Using LAK in VASP, I worked out the minimum direct gap and electron affinity for 10 films that contain cadmium, and these calculated values make up the table below. The crystal structures had already been relaxed with PBEsol before these calculations were done.

```
crystal	crystal structure	film	minimum direct gap (eV)	electron affinity (eV)
HgCdTe2(11-20)	R3m	9.2 Å	1.3	3.92
CdPbTeSe(11-20)	P3m1	6.9 Å	2.1	3.23
ZnCdSeS(11-20)	P3m1	8.1 Å	2.7	3.66
Sr3Cd2S5(001)	–	15 Å, Cd at the surface	1.6	5.20
CdHgS2(11-20)	R3m	8.3 Å	1.6	4.46
Cd5Te2SeS2(11-20)	R3m	4.3 Å	2.4	3.46
Cd2SeS(11-20)	P3m1	4.2 Å	2.7	3.60
Cd2As2O7(110)	C2/m	16.4 Å	2.8	5.10
MgCd4Te2Se3(11-20)	R3m	6.6 Å	2.1	3.63
CdS(001)	rock salt	13.6 Å	2.4	4.53
```

- The electron affinity ranges from 3.23 eV for CdPbTeSe(11-20) up to 5.20 eV for Sr3Cd2S5(001).
- The minimum direct gap and the electron affinity do not appear to be related in any obvious way here.
- Taking the 5 crystals that contain selenium on their own gives a mean electron affinity of 3.52 eV, while the rest of the table averages 4.64 eV.